I ran r2SCAN calculations in the unnamed code for 9 crystals of space group I4/mmm that contain platinum, and the table below gives the Poisson's ratio, shear modulus, density and elastic constant C11 that came out of them.

| crystal | Poisson's ratio | shear modulus (GPa) | density (g/cm³) | C11 (GPa) |
|---|---|---|---|---|
| Al4Pt | 0.2941 | 56.7 | 6.54 | 178.58 |
| Al2Pt | 0.3741 | 44.1 | 9.19 | 178.97 |
| NiCu2Pt | 0.3714 | 57.5 | 12.91 | 245.48 |
| Cu2PtRh | 0.3771 | 57.0 | 13.45 | 279.09 |
| CuPt8 | 0.3621 | 79.3 | 20.09 | 375.46 |
| ZrPt8 | 0.3487 | 85.3 | 19.39 | 378.93 |
| LiPt8 | 0.3293 | 93.3 | 19.52 | 379.65 |
| PtRhRu2 | 0.2524 | 183.2 | 14.87 | 504.93 |
| PtRhIr2 | 0.2777 | 170.9 | 19.77 | 515.67 |

No crystal in the table has a density above that of CuPt8, which is 20.09 g/cm³, or below that of Al4Pt, which is 6.54 g/cm³. The elastic constant C11 and the density broadly go together here, so that a higher elastic constant C11 usually comes with a higher density. Not every pair fits, though. PtRhRu2 has an elastic constant C11 of 504.93 GPa and CuPt8 one of 375.46 GPa, so PtRhRu2 is the one with the higher elastic constant C11, and still its density of 14.87 g/cm³ is lower than the 20.09 g/cm³ of CuPt8.